The table lists band gaps for 9 crystals of space group Cm that contain silicon, calculated with PBE in ABINIT 10.8.3. These calculations use structures relaxed with PBEsol. Only the mean atomic mass is not a calculated quantity, as it is set by the formula. Calculations of this kind do not show whether all of these crystals can be made, and some exist only on paper.

```
crystal        mean atomic mass (u)  band gap (eV)
TiSiN2O                       23.99           2.14
ZnSiO3                        28.29           1.21
In2SiGeO7                     40.21           2.56
In4Si2GeSnO14                 42.31           2.26
In2SiSnO7                     44.40           2.08
HfTiNbVSi8                    49.57           0.00
W2MoSi5Ge                     75.19           0.00
SiGeSn2                       84.53           0.00
W3Si5Ge                       84.95           0.00
```

A larger band gap mostly goes with a lower mean atomic mass. One case against the tendency is In2SiGeO7 versus TiSiN2O: band gap 2.56 eV against 2.14 eV, but mean atomic mass 40.21 u against 23.99 u, so the mean atomic mass of In2SiGeO7 is higher. Averaged over the 5 crystals that contain oxygen, the band gap is 2.05 eV. For the rest it is 0.00 eV.